Films that contain aluminium: work function, mean nearest-neighbour distance and surface energy

The table below lists the work function, mean nearest-neighbour distance and surface energy of 8 films that contain aluminium, which we calculate with PBE in VASP 6.6.1.

```
crystal        crystal structure    film  work function (eV)  mean nearest-neighbour distance (Å)  surface energy (J/m²)
Al4GaN5(100)                C2/m   4.2 Å                 4.9                               1.8184                  3.756
AlNi(110)              CsCl type  16.4 Å                 4.8                               2.4795                  1.604
Al2CoRu(110)             Heusler   4.2 Å                 4.8                               2.5193                  2.338
Al2CoRh(110)              P4/mmm   4.2 Å                 4.7                               2.4742                  2.064
Al3Ni2(10-10)              P-3m1   7.0 Å                 4.5                               2.3806                  2.128
Al4RuMo(100)                Cmmm   6.8 Å                 4.4                               2.6217                  1.535
AlAg(001)               I4_1/amd   6.3 Å                 4.4                               2.8571                  0.921
Al5Ni(100)                  C2/m  20.0 Å                 4.1                               2.6179                  0.759
```

The table shows a general tendency for the mean nearest-neighbour distance to decrease as the surface energy increases, although not in every case. Al2CoRu(110) and Al2CoRh(110) go against this tendency: Al2CoRu(110) has the higher surface energy (2.338 J/m² against 2.064 J/m²), yet its mean nearest-neighbour distance is larger (2.5193 Å against 2.4742 Å). The mean nearest-neighbour distance is largest for AlAg(001), at 2.8571 Å, and smallest for Al4GaN5(100), at 1.8184 Å.